For 12 crystals of three elements, elastic constant C12, band gap and mean nearest-neighbour distance were calculated with PBE using GPAW 26.7.0. The results are tabulated below.

```
crystal,structure,C12 (GPa),band gap (eV),mean nearest-neighbour distance (Å)
RuMoSi,half-Heusler,174.26,0.00,2.51
FeRu2Sn,Heusler,157.92,0.00,2.70
Al2CoPt,Heusler,142.47,0.00,2.59
Hf2TiC3,P-3m1,124.67,0.00,2.27
BaNbO3,cubic perovskite,98.67,0.00,2.23
Al5AuS8,F-43m,74.32,1.00,2.36
Hg2SeS,R-3m,50.82,0.00,2.83
CdPb2Te3,P-3m1,30.73,0.16,3.17
SnPbTe3,R3m,26.72,0.00,3.05
Ca3AsN,Pm-3m,22.19,0.76,2.58
Ca3CO,Pm-3m,16.51,0.31,2.46
Na3PSe4,P-42_1c,12.28,1.12,2.53
```

Crystals with a larger band gap mostly have a lower elastic constant C12. An exception: the band gap of Al5AuS8 is larger than that of SnPbTe3 (1.00 eV against 0.00 eV), whereas its elastic constant C12 is higher (74.32 GPa against 26.72 GPa). The elastic constant C12 is highest for RuMoSi, at 174.26 GPa, and lowest for Na3PSe4, at 12.28 GPa.